Density, mean nearest-neighbour distance and formation energy across crystals of two elements

This section reports the density, mean nearest-neighbour distance and formation energy of 18 crystals of two elements. The values were computed at the MS-PBEl level using VASP 6.6.1. Mean atomic masses are taken from the formula of each crystal.

| crystal | structure | density (g/cm³) | mean nearest-neighbour distance (Å) | mean atomic mass (u) | formation energy (eV/atom) |
|---|---|---|---|---|---|
| Au3Pd | Pmm2 | 17.6 | 2.81 | 174 | −0.050 |
| AgAu3 | Pmm2 | 17.0 | 2.83 | 175 | −0.034 |
| AlPd4 | I4/m | 10.4 | 2.71 | 91 | −0.549 |
| NbMo5 | P4/mmm | 10.0 | 2.74 | 95 | −0.061 |
| VMo3 | Fm-3m | 9.4 | 2.69 | 85 | −0.113 |
| Cu3As | Pm-3n | 8.6 | 2.41 | 66 | 0.075 |
| SnO2 | fluorite | 7.5 | 2.21 | 50 | −1.347 |
| V3Mo | Fm-3m | 7.5 | 2.62 | 62 | −0.074 |
| NbS | NiAs type | 6.7 | 2.52 | 62 | −0.865 |
| InN | zinc blende | 6.7 | 2.18 | 64 | 0.203 |
| AuSi4 | Ccce | 6.5 | 2.44 | 62 | 0.294 |
| InSb | wurtzite | 5.5 | 2.85 | 118 | −0.105 |
| BAs | wurtzite | 5.1 | 2.08 | 43 | −0.085 |
| Ta2Se5 | C2/m | 5.0 | 2.42 | 108 | −0.364 |
| Si5Ge7 | Pm | 4.1 | 2.40 | 54 | 0.019 |
| CaF2 | fluorite | 3.0 | 2.40 | 26 | −3.852 |
| CaF2 | rutile | 2.6 | 2.29 | 26 | −3.811 |
| CaF2 | Pnnm | 2.6 | 2.30 | 26 | −3.811 |

The mean nearest-neighbour distance ranges from 2.08 Å for BAs to 2.85 Å for InSb. Where the mean atomic mass is higher, the mean nearest-neighbour distance is mostly larger too. InN and CaF2 (fluorite) run against this tendency. InN has the higher mean atomic mass (64 u against 26 u), yet its mean nearest-neighbour distance is smaller (2.18 Å against 2.40 Å).